Table: elastic constant C11 and longitudinal speed of sound for crystals that contain lanthanum

The table below lists the elastic constant C11 and longitudinal speed of sound of 6 crystals that contain lanthanum, all calculated with r2SCAN+D3(BJ)-ATM in the unnamed code.

| crystal | structure | C11 (GPa) | longitudinal speed of sound (km/s) |
|---|---|---|---|
| LaTaSi2O8 | I-4m2 | 371.77 | 7.1 |
| KLaHf2O6 | P4/mmm | 345.55 | 6.4 |
| La2YAl3O9 | P-3m1 | 430.42 | 8.1 |
| La3Te2S | I4/mmm | 101.66 | 4.1 |
| LaTaGe2O8 | I-4m2 | 336.50 | 6.6 |
| LaTaSiGeO8 | I-4m2 | 373.55 | 7.0 |

The elastic constant C11 and the longitudinal speed of sound mostly rise together here, with a few crystals out of step. Take KLaHf2O6 (elastic constant C11 345.55 GPa, longitudinal speed of sound 6.4 km/s) and LaTaGe2O8 (elastic constant C11 336.50 GPa, longitudinal speed of sound 6.6 km/s). The first has the higher elastic constant C11, but its longitudinal speed of sound is lower, which goes against the trend. The longitudinal speed of sound ranges from 4.1 km/s for La3Te2S up to 8.1 km/s for La2YAl3O9.